Comparing longitudinal speed of sound, bulk modulus and density across crystals of space group P4/nmm

Below are 11 crystals of space group P4/nmm. Their longitudinal speed of sound, bulk modulus and density come from calculations with PET-OMat-S, run in UPET.

<table>
<tr><th>crystal</th><th>longitudinal speed of sound (km/s)</th><th>bulk modulus (GPa)</th><th>density (g/cm³)</th></tr>
<tr><td>YMnC</td><td>5.52</td><td>102.5</td><td>5.75</td></tr>
<tr><td>KMgAs</td><td>4.22</td><td>26.0</td><td>2.78</td></tr>
<tr><td>CoPt</td><td>4.57</td><td>208.0</td><td>15.77</td></tr>
<tr><td>TaNi</td><td>4.65</td><td>203.8</td><td>13.69</td></tr>
<tr><td>MnInNiCu</td><td>4.35</td><td>118.3</td><td>8.49</td></tr>
<tr><td>SrClF</td><td>4.50</td><td>47.2</td><td>3.85</td></tr>
<tr><td>LiBeAs</td><td>5.75</td><td>60.1</td><td>3.47</td></tr>
<tr><td>ThAsTe</td><td>3.72</td><td>71.3</td><td>8.72</td></tr>
<tr><td>NbMo</td><td>5.61</td><td>209.4</td><td>9.25</td></tr>
<tr><td>EuPd2Ge2</td><td>3.75</td><td>89.7</td><td>8.62</td></tr>
<tr><td>NaMgAs</td><td>4.48</td><td>32.5</td><td>2.89</td></tr>
</table>

Sorting the rows by bulk modulus reveals a pattern. Crystals whose bulk modulus is higher tend to have a density that is higher, though not in every case. YMnC and ThAsTe go against this tendency. YMnC has the higher bulk modulus of the two (102.5 GPa and 71.3 GPa), but its density of 5.75 g/cm³ is lower than that of ThAsTe, which is 8.72 g/cm³. It helps to look at a subset. Among the crystals, 4 contain arsenic. Their mean bulk modulus is 47.5 GPa, against 139.8 GPa for the remaining ones.